Computed maximum zone-centre phonon frequency without LO shift and volume per atom for crystals that contain hafnium

For this table we took 11 crystals that contain hafnium and ran PBEsol calculations in CP2K 2026.2 to get their maximum zone-centre phonon frequency without LO shift and volume per atom. The mean atomic mass in the table was not a calculated result. It followed directly from the formula.

| crystal | structure | max. phonon at Γ, no LO shift (cm⁻¹) | volume per atom (Å³) | mean atomic mass (u) |
|---|---|---|---|---|
| HfAu2Sn | Heusler | 120 | 19.661 | 172.8 |
| Hf2Pd | antifluorite | 154 | 21.636 | 154.5 |
| HfPtSi | half-Heusler | 274 | 18.389 | 133.9 |
| HfWN2 | P-6 | 724 | 11.339 | 97.6 |
| HfNbCr2Mo4 | P4/mmm | 282 | 15.001 | 94.9 |
| HfAlTlP2 | P-4m2 | 328 | 24.891 | 94.4 |
| HfZnN2 | P3m1 | 700 | 11.867 | 68.0 |
| ZrHfO4 | P-4m2 | 665 | 10.908 | 55.6 |
| HfGeO4 | Cmmm | 788 | 11.076 | 52.5 |
| HfGeO4 | P-4m2 | 733 | 10.456 | 52.5 |
| Sr2HfTiO6 | I4/m | 819 | 12.690 | 49.8 |

HfAlTlP2 stood out with the largest volume per atom of the set, 24.891 Å³, and HfGeO4 (P-4m2) with the smallest volume per atom, 10.456 Å³. There was a rough trend the other way round: a higher maximum zone-centre phonon frequency without LO shift tended to come with a smaller volume per atom.

Take Sr2HfTiO6 and ZrHfO4. Sr2HfTiO6 had a higher maximum zone-centre phonon frequency without LO shift (819 cm⁻¹ vs. 665 cm⁻¹) but a larger volume per atom (12.690 Å³ vs. 10.908 Å³), which went against the trend. Another case like that was HfAlTlP2 versus HfAu2Sn. The maximum zone-centre phonon frequency without LO shift of HfAlTlP2 came out at 328 cm⁻¹ and that of HfAu2Sn at 120 cm⁻¹, so HfAlTlP2 was ahead there, but the volume per atom of HfAlTlP2 was larger at 24.891 Å³, compared with 19.661 Å³ for HfAu2Sn. When we split the table, the 4 crystals that contain oxygen averaged a volume per atom of 11.282 Å³ and the rest one of 17.541 Å³.